# Minimum direct gaps computed for crystals of space group C2/m

The table lists the minimum direct gaps of 9 crystals of space group C2/m, calculated with r2SCAN in VASP 6.6.1. Before the calculations, each structure was relaxed using PBEsol. Unlike the other columns, the mean atomic mass is fixed by the formula alone.

```
crystal    mean atomic mass (u)  minimum direct gap (eV)
CaV2O6                       26                    3.200
Si                           28                    0.716
ZrTiO4                       34                    3.419
Zr3SiO8                      36                    3.037
Mg2ZnCdO4                    36                    2.927
HfTi3O8                      38                    2.357
ZrHfO4                       56                    4.207
Hf4SnO10                     66                    3.302
Cd3SeS2                      80                    0.588
```

ZrHfO4 has the largest minimum direct gap in the table, 4.207 eV, and Cd3SeS2 has the smallest minimum direct gap, 0.588 eV. The mean atomic mass does not follow the minimum direct gap in any clear way here. The 3 crystals that contain zirconium have a mean minimum direct gap of 3.554 eV, the others a mean of 2.182 eV.